**Computed maximum zone-centre phonon frequency without LO shift, volume per atom and minimum optical phonon frequency for crystals of space group R-3c**

For 14 crystals of space group R-3c, the maximum zone-centre phonon frequency without LO shift, volume per atom and minimum optical phonon frequency were calculated with PET-OMat-S in UPET and are given below. No calculation is involved in the mean atomic mass. It is fixed by the formula.

```
crystal  mean atomic mass (u)  max. phonon at Γ, no LO shift (cm⁻¹)  volume per atom (Å³)  min. optical phonon at Γ (cm⁻¹)
AlBO3                   17.16                                1217.7                 8.140                           244.33
CrBO3                   22.16                                1221.1                 9.057                           229.64
Sc2O3                   27.58                                 623.1                11.954                           190.01
Rh2O3                   50.76                                 594.7                10.821                           186.63
NbAl5                   37.97                                 361.2                16.367                           145.14
CrAl5                   31.15                                 401.3                14.852                           139.94
Co3C                    47.20                                 638.1                 9.635                           119.58
Sr3As2                  82.54                                 155.5                37.725                            69.91
In2S3                   65.16                                 316.8                22.928                            55.69
YAlO3                   32.78                                 739.5                10.357                            35.82
KNaBr3                  60.36                                 180.2                33.520                            20.74
Al5Co                   32.31                                 403.9                14.555                           −32.03
KHgBr3                  95.88                                 146.7                34.094                           −58.79
ScCoO3                  30.38                                 709.4                 9.655                          −198.39
```

Crystals with a higher maximum zone-centre phonon frequency without LO shift tend to have a smaller volume per atom. YAlO3 and Co3C do not follow this: YAlO3 has the higher maximum zone-centre phonon frequency without LO shift (739.5 cm⁻¹ against 638.1 cm⁻¹), but its volume per atom is larger (10.357 Å³ against 9.635 Å³). CrBO3 has the highest maximum zone-centre phonon frequency without LO shift in the table (1221.1 cm⁻¹), and KHgBr3 has the lowest maximum zone-centre phonon frequency without LO shift (146.7 cm⁻¹). Of the entries, 6 contain oxygen. Their mean maximum zone-centre phonon frequency without LO shift is 850.9 cm⁻¹, compared with 325.5 cm⁻¹ for the remainder.

In the phonon table, a negative frequency stands for an imaginary one, which means that the structure is not stable in this form.